Densities of states near the Fermi level of crystals that contain gallium

The table below lists the densities of states near the Fermi level of 15 crystals that contain gallium, calculated with vdW-DF-C09 in SIESTA. All structures used here were relaxed beforehand with PBEsol. Only the mean atomic mass is taken directly from the formula rather than from the calculations.

| crystal | mean atomic mass (u) | DOS within 0.2 eV of the Fermi level (states/eV per atom) |
|---|---|---|
| Ga3SbP2 (P3m1) | 65.48 | 0.0 |
| Ga4InSb4As (R3m) | 95.57 | 0.0 |
| Ga2PN (P3m1) | 46.11 | 0.1 |
| GaInSbN (R3m) | 80.08 | 0.2 |
| GaInSbN (P3m1) | 80.08 | 0.2 |
| Ti2GaC (P6_3/mmc) | 44.37 | 0.3 |
| GaPd4Ge (P-6m2) | 94.67 | 0.4 |
| Ga3Co2Ir (P4/mmm) | 86.54 | 0.5 |
| MnGaNi2 (I4/mmm) | 60.51 | 0.5 |
| YAlGa (Cmcm) | 61.87 | 0.5 |
| Ga3Co (P4/mmm) | 67.03 | 0.5 |
| GaIn2Sb3 (P-3m1) | 110.77 | 0.6 |
| GaRu3 (Fm-3m) | 93.23 | 0.9 |
| Ti2Ga (P6_3/mmc) | 55.15 | 1.2 |
| Mn3Ga (Fm-3m) | 58.63 | 1.4 |

We find no systematic dependence of the density of states near the Fermi level on the mean atomic mass among these crystals.